The table lists the transverse speed of sound, mean nearest-neighbour distance and elastic constant C13 of 10 crystals of space group P-6m2. All values were calculated with MACE-MPA-0+D3(BJ) in MACE.

```
crystal     transverse speed of sound (km/s)  mean nearest-neighbour distance (Å)  C13 (GPa)
Y2ScAlO6                                3.88                               2.0149      123.0
Sc2GaInO6                               3.53                               2.0438      114.1
Lu2AlGaO6                               3.22                               1.9590      140.9
Lu2ScGaO6                               3.17                               2.0348      120.3
Ga2InCuO4                               3.07                               1.9848       66.4
Lu2GaInO6                               2.85                               2.0570      123.2
AlGaIn2S6                               2.77                               2.4260       53.3
Lu2GaBiO6                               2.31                               2.1008      114.4
AlGaIn2Se6                              1.68                               2.5639       40.2
Lu2GaInSe6                              1.40                               2.6374       47.5
```

Mean nearest-neighbour distance and transverse speed of sound tend to move in opposite directions. Where the mean nearest-neighbour distance is larger, the transverse speed of sound is usually lower. An example against the trend is Sc2GaInO6. Its mean nearest-neighbour distance of 2.0438 Å exceeds the 1.9848 Å of Ga2InCuO4. Its transverse speed of sound of 3.53 km/s is nonetheless higher than that of Ga2InCuO4, which is 3.07 km/s.

Y2ScAlO6 and Lu2AlGaO6 form another exception. The mean nearest-neighbour distance of Y2ScAlO6 (2.0149 Å) is larger than that of Lu2AlGaO6 (1.9590 Å). The transverse speed of sound of Y2ScAlO6 (3.88 km/s) is, however, higher than that of Lu2AlGaO6 (3.22 km/s). Of all crystals listed, Lu2GaInSe6 has the largest mean nearest-neighbour distance (2.6374 Å). Lu2AlGaO6 has the smallest mean nearest-neighbour distance (1.9590 Å).